The net spin moment per atom and volume per atom given here for 9 crystals that contain iron are computed values. They come from revTPSS calculations carried out with VASP 6.6.1.

| crystal | net moment per atom (μB) | volume per atom (Å³) |
|---|---|---|
| FeNi (CsCl type) | 1.8 | 11.11 |
| Fe3NiN (Pm-3m) | 1.6 | 10.45 |
| Fe3Si (Cu3Au type) | 1.6 | 11.03 |
| Fe3PdN (Pm-3m) | 1.7 | 11.15 |
| FeNi (R-3m) | 1.6 | 10.85 |
| FeCo (CsCl type) | 2.3 | 11.07 |
| Fe3RhN (Pm-3m) | 1.8 | 11.05 |
| Mn2FeO4 (spinel) | 0.6 | 10.67 |
| FeSbO3 (R3m) | 0.0 | 12.94 |

The net spin moment per atom of FeCo is the largest in this set, at 2.3 μB. At the other end, FeSbO3 has a net spin moment per atom of 0.0 μB. No clear trend links the net spin moment per atom to the volume per atom here.